### Crystals of three elements compared by minimum direct gap, minimum optical phonon frequency, maximum zone-centre phonon frequency without LO shift and volume per atom

Here we compare 7 crystals of three elements. For each one the table gives the minimum direct gap, minimum optical phonon frequency, maximum zone-centre phonon frequency without LO shift and volume per atom. The values come from revPBE+D3(BJ) calculations in VASP.

| crystal | minimum direct gap (eV) | min. optical phonon at Γ (cm⁻¹) | max. phonon at Γ, no LO shift (cm⁻¹) | volume per atom (Å³) |
|---|---|---|---|---|
| GaInP2 (P-4m2) | 1.123 | 73.82 | 346.22 | 22.457 |
| Al3Sb2As (Imm2) | 1.155 | 60.44 | 358.03 | 26.445 |
| Li2BrCl (P3m1) | 5.558 | 55.33 | 395.43 | 21.487 |
| Al2TeSe (R3m) | 1.309 | 55.26 | 456.93 | 26.679 |
| GaInN2 (P-4m2) | 0.318 | 141.25 | 610.61 | 13.478 |
| InCuO2 (P6_3/mmc) | 0.689 | 32.10 | 695.97 | 13.938 |
| SiGeO4 (Cmmm) | 2.819 | 169.80 | 881.78 | 8.764 |

Crystals with a higher maximum zone-centre phonon frequency without LO shift mostly have a smaller volume per atom. An exception is Al2TeSe against GaInP2: Al2TeSe has the higher maximum zone-centre phonon frequency without LO shift of the two (456.93 cm⁻¹ against 346.22 cm⁻¹), yet its volume per atom of 26.679 Å³ is larger than that of GaInP2 (22.457 Å³). At the top of the maximum zone-centre phonon frequency without LO shift scale stands SiGeO4, with 881.78 cm⁻¹. At the bottom stands GaInP2, with 346.22 cm⁻¹.